**Table of maximum zone-centre phonon frequency without LO shift and bulk modulus for crystals of space group P4/mmm**

Below are 19 crystals of space group P4/mmm. For each one, UPET calculations at the PET-OMAD-S level give the maximum zone-centre phonon frequency without LO shift and bulk modulus shown.

```
crystal,"max. phonon at Γ, no LO shift (cm⁻¹)",bulk modulus (GPa)
Rb2PtCl4,332,12.2
SrLi4Se2I2,409,24.4
Li6AsP,450,36.0
Li2Mg3As2Te,381,47.6
LaSc2S4I,303,49.5
CaLaSn6,169,53.8
CaLi2HfSn4,331,55.7
GaInSe2,155,59.7
Y2InPdPb4,158,62.2
Ga2TeS,197,62.9
InAu2Bi3,95,66.1
TaAl3,324,107.0
AlCoCu2,327,166.4
TiTaMo2,279,183.4
TiTa4Mo5,264,201.8
TiAl2Ru3,344,204.4
ZnAgPt6,199,223.0
TaAlRu2,366,232.5
ZrTaCN,604,269.8
```

If you sort by maximum zone-centre phonon frequency without LO shift, the bulk moduli come out with no clear pattern.